Net spin moment per atom and density of states near the Fermi level of crystals of two elements: calculated values

For 16 crystals of two elements, the net spin moment per atom and density of states near the Fermi level were calculated with SCAN using VASP 6.6.1, and the values are given below. Relaxation of the crystal structures was carried out earlier with PBE. The mean atomic mass is included for reference and follows from the formula rather than from the calculations.

\begin{tabular}{lrrr}
\hline
crystal & mean atomic mass (u) & net moment per atom (μB) & DOS within 0.2 eV of the Fermi level (states/eV per atom) \\
\hline
NbNi3 (Cu3Au type) & 67.2 & 0.2 & 1.39 \\
NiPd (R-3m) & 82.6 & 0.6 & 1.29 \\
V3Ga (Pm-3n) & 55.6 & 0.4 & 1.21 \\
Ni5Pt (Pmmm) & 81.4 & 0.7 & 1.17 \\
Mn3Fe5 (Im-3m) & 55.5 & 1.9 & 0.93 \\
FeNi (P3m1) & 57.3 & 1.7 & 0.82 \\
CrSi (P2\_13) & 40.0 & 0.6 & 0.76 \\
Ni3Pt (P-6m2) & 92.8 & 0.7 & 0.76 \\
Fe4C (Pm-3m) & 47.1 & 2.1 & 0.65 \\
CrSi (CsCl type) & 40.0 & 1.0 & 0.63 \\
FeNi3 (Cu3Au type) & 58.0 & 1.3 & 0.58 \\
Mg7Ti (P-6m2) & 27.3 & 0.3 & 0.52 \\
MnB2 (P6/mmm) & 25.5 & 0.7 & 0.38 \\
CrSi (P6\_3/mmc) & 40.0 & 1.0 & 0.31 \\
MnSi (P2\_13) & 41.5 & 1.0 & 0.30 \\
MnS (rock salt) & 43.5 & 2.4 & 0.25 \\
\hline
\end{tabular}

The lowest density of states near the Fermi level was calculated for MnS and the highest for NbNi3, with values of 0.25 states/eV per atom and 1.39 states/eV per atom respectively. A tendency is seen for the density of states near the Fermi level to rise with the mean atomic mass: a higher mean atomic mass mostly goes with a higher density of states near the Fermi level. One exception is given by Ni3Pt, whose mean atomic mass (92.8 u) is higher than that of V3Ga (55.6 u) while its density of states near the Fermi level (0.76 states/eV per atom) is lower than that of V3Ga (1.21 states/eV per atom). Averaged over the 6 crystals that contain nickel, the density of states near the Fermi level is 1.00 states/eV per atom, while the remaining crystals average 0.59 states/eV per atom.